**Calculated values for crystals that contain iron, volume per atom and transverse speed of sound**

For 16 crystals that contain iron we calculated the volume per atom and transverse speed of sound with PET-OMat-S, using UPET 0.3.1. The results are collected in the table below.

| crystal | structure | volume per atom (Å³) | transverse speed of sound (km/s) |
|---|---|---|---|
| FeCoB2 | Pbcm | 7.879 | 4.3 |
| Fe3CoB4 | C222 | 7.940 | 4.4 |
| FeCo2Ni | I-4m2 | 11.042 | 3.0 |
| MnFe3Co2Ni6 | Pm | 11.219 | 2.9 |
| MnFe2Co | Cmmm | 11.283 | 3.1 |
| Mn4FeCo3 | P4/mmm | 11.404 | 3.4 |
| NbFeO4 | Cmmm | 11.624 | 3.9 |
| Al5Fe2Ni3 | C2/m | 11.877 | 3.7 |
| MnFe4Ni3Pd2 | P4mm | 12.345 | 3.0 |
| Fe2CoNiPd2 | Amm2 | 12.801 | 2.8 |
| Fe2NCl | P3m1 | 13.317 | 2.6 |
| MnFe3Pd4 | I4/mmm | 14.095 | 2.5 |
| Lu2FeCoC2 | Pmmm | 14.337 | 2.6 |
| NbFeP | half-Heusler | 14.434 | 3.8 |
| HfInFeCo | F-43m | 15.108 | 2.8 |
| BaFeAgAs2 | I-4m2 | 23.270 | 1.8 |

Of the crystals listed, BaFeAgAs2 has the largest volume per atom (23.270 Å³) and FeCoB2 has the smallest volume per atom (7.879 Å³). In most rows, a higher transverse speed of sound is paired with a smaller volume per atom. Treat this as a tendency, not a rule. NbFeP and MnFe3Co2Ni6 go against this tendency. The transverse speed of sound of NbFeP (3.8 km/s) is higher than that of MnFe3Co2Ni6 (2.9 km/s), yet its volume per atom (14.434 Å³) is larger than the volume per atom of MnFe3Co2Ni6 (11.219 Å³).